This table holds calculated values, not measured ones: the Young's modulus and bulk modulus of 18 crystals of four elements, obtained with PET-OMat-S in UPET.

| crystal | structure | Young's modulus (GPa) | bulk modulus (GPa) |
|---|---|---|---|
| Rb2CdSnI6 | P4/m | 17.0 | 17.1 |
| TiTa2NbO8 | Cmmm | 231.0 | 206.4 |
| ScHfGaAu | F-43m | 58.0 | 105.8 |
| Ga3BSbP3 | P3m1 | 91.4 | 73.8 |
| AlGaInSb3 | Cc | 60.2 | 43.3 |
| Ba2AgAuP2 | P-6m2 | 78.7 | 55.5 |
| MnFe4Co2Pt | P4/mmm | 191.0 | 193.7 |
| GaInCo6N2 | P4/mmm | 221.4 | 187.0 |
| CaMnSeS | Cm | 74.5 | 61.0 |
| Rb4CrPtF12 | R-3m | 16.8 | 15.6 |
| AlGaNiRu | P4mm | 211.5 | 168.5 |
| MnFe2Ni12Pt | R-3m | 234.1 | 182.7 |
| ZrHf2C2N | C2/m | 414.4 | 237.7 |
| AlInSbP | Pmm2 | 70.0 | 52.6 |
| Mg2Zn5CdSe8 | R3m | 56.9 | 50.5 |
| Pt2Ir2Si3Ge | Pm | 198.7 | 181.1 |
| ScAl2GaN4 | Cm | 207.4 | 166.6 |
| AlInSbAs | Pmm2 | 66.7 | 49.0 |

Crystals with a higher Young's modulus mostly have a higher bulk modulus as well. Compare Ba2AgAuP2 with ScHfGaAu. Although Ba2AgAuP2 has the higher Young's modulus, 78.7 GPa against 58.0 GPa, its bulk modulus of 55.5 GPa is lower than that of ScHfGaAu, 105.8 GPa.

A further exception is AlGaNiRu. Its Young's modulus is higher than that of MnFe4Co2Pt (211.5 GPa against 191.0 GPa), yet its bulk modulus is lower (168.5 GPa against 193.7 GPa). The Young's modulus ranges from 16.8 GPa for Rb4CrPtF12 to 414.4 GPa for ZrHf2C2N. Of the crystals in the table, 3 contain nitrogen. Their mean Young's modulus is 281.1 GPa, while the others average 110.4 GPa.